Listed below are density of states near the Fermi level and maximum shift of a host atom of 13 point defects in crystals that contain niobium. All values were calculated with rev-vdW-DF2 using VASP.

```
crystal,crystal structure,defect,DOS within 0.4 eV of the Fermi level (states/eV per atom),max. shift of a host atom (Å)
NbS2,P6_3/mmc,"B interstitial, cell of 25 atoms",0.473,1.06
NbMoTe4,P-6m2,"Te vacancy (next to 3 Nb), cell of 23 atoms",0.287,0.43
Nb2WMoS8,Pmm2,"Mo-on-S antisite (site 4 of 4), cell of 24 atoms",0.451,0.19
NbMoTe2Se2,P-6m2,"Mo-on-Te antisite, cell of 24 atoms",0.569,0.19
Nb2WMoSe8,Pmm2,"Se vacancy (next to 2 Mo and 1 Nb), cell of 23 atoms",0.498,0.17
NbFeSe4,P-6m2,"Nb-on-Fe antisite, cell of 24 atoms",0.608,0.15
NbW3SeS7,P3m1,"S-on-W antisite (site 2 of 3), cell of 36 atoms",0.280,0.11
NbMo3Se4S4,Pm,"S vacancy (site 1 of 4), cell of 23 atoms",0.196,0.09
NbWSe4,P-6m2,"Nb vacancy, cell of 23 atoms",0.304,0.07
Nb2W2Te3Se5,P3m1,"Nb vacancy (next to 6 Se), cell of 35 atoms",0.463,0.07
NbMoSe3S,P3m1,"Nb vacancy, cell of 23 atoms",0.255,0.07
NbMoSe4,P-6m2,"Mo vacancy, cell of 23 atoms",0.753,0.03
NbWSe2S2,P-6m2,"S-on-Se antisite, cell of 24 atoms",0.391,0.03
```

Across these crystals, maximum shift of a host atom and density of states near the Fermi level appear unrelated.